Listed: formation energy and net spin moment per atom of 14 crystals of space group P-4m2, computed with PBEsol in GPAW. The mean atomic mass is not a calculated result. It follows from the formula.

| crystal | formation energy (eV/atom) | net moment per atom (μB) | mean atomic mass (u) |
|---|---|---|---|
| Y2MnFePb2 | -0.14 | 1.00 | 117 |
| Ce2FeRuSi2 | -0.66 | 0.07 | 82 |
| FeCoNi3Pd3 | 0.01 | 1.01 | 76 |
| Mn3Co3Sn2 | 0.09 | 1.50 | 72 |
| MnFeCo3Ni3 | -0.01 | 1.37 | 58 |
| Y4MnFe3Si4 | -0.68 | 0.19 | 58 |
| TiFe2Co2Ni7 | -0.17 | 0.92 | 57 |
| Al2Co2NiAg | 0.33 | 0.50 | 56 |
| K2MnCdCu2S4 | -0.68 | 0.50 | 50 |
| Al2Co2NiCu | 0.19 | 0.51 | 49 |
| Y2Fe2S3O3 | -1.57 | 0.40 | 43 |
| Sc2MnFeSi2 | -0.70 | 0.49 | 43 |
| HfTi2VO8 | -2.98 | 0.08 | 38 |
| NbVO4 | -2.43 | 0.33 | 35 |

Of all entries, Mn3Co3Sn2 has the largest net spin moment per atom (1.50 μB) and Ce2FeRuSi2 the smallest (0.07 μB). Where the formation energy is higher, the net spin moment per atom is usually larger as well.

Compare Ce2FeRuSi2 (formation energy -0.66 eV/atom, net spin moment per atom 0.07 μB) with Y2Fe2S3O3 (formation energy -1.57 eV/atom, net spin moment per atom 0.40 μB). Ce2FeRuSi2 has the higher formation energy, yet the smaller net spin moment per atom. A further exception is found for Al2Co2NiAg and MnFeCo3Ni3: Al2Co2NiAg has the higher formation energy (0.33 eV/atom against -0.01 eV/atom), yet its net spin moment per atom is smaller than that of MnFeCo3Ni3 (0.50 μB against 1.37 μB). A mean net spin moment per atom of 0.97 μB is found for the 6 crystals that contain cobalt, against 0.38 μB for the rest.